# Lattice parameter a, density and minimum direct gap for a set of crystals of space group P3m1 that contain antimony

For 6 crystals of space group P3m1 that contain antimony, the table gives the lattice parameter a, density and minimum direct gap. The calculations used MS2 as implemented in GPAW 26.7.0.

\begin{tabular}{lrrr}
\hline
crystal & a (Å) & density (g/cm³) & minimum direct gap (eV) \\
\hline
Al2GaSbP2 & 4.0289 & 3.654 & 0.482 \\
Al2SbAs & 4.1765 & 3.998 & 0.908 \\
GaAlSb2 & 4.3265 & 4.893 & 0.497 \\
Al2InSb2As & 4.3413 & 4.681 & 0.701 \\
InAlSb2 & 4.4614 & 5.050 & 0.805 \\
AuSbS2 & 4.5071 & 6.133 & 0.618 \\
\hline
\end{tabular}

The lattice parameter a tends to be larger in crystals whose density is higher. An exception is GaAlSb2. Its density is higher than that of Al2InSb2As (4.893 g/cm³ against 4.681 g/cm³), but its lattice parameter a is smaller: 4.3265 Å against 4.3413 Å.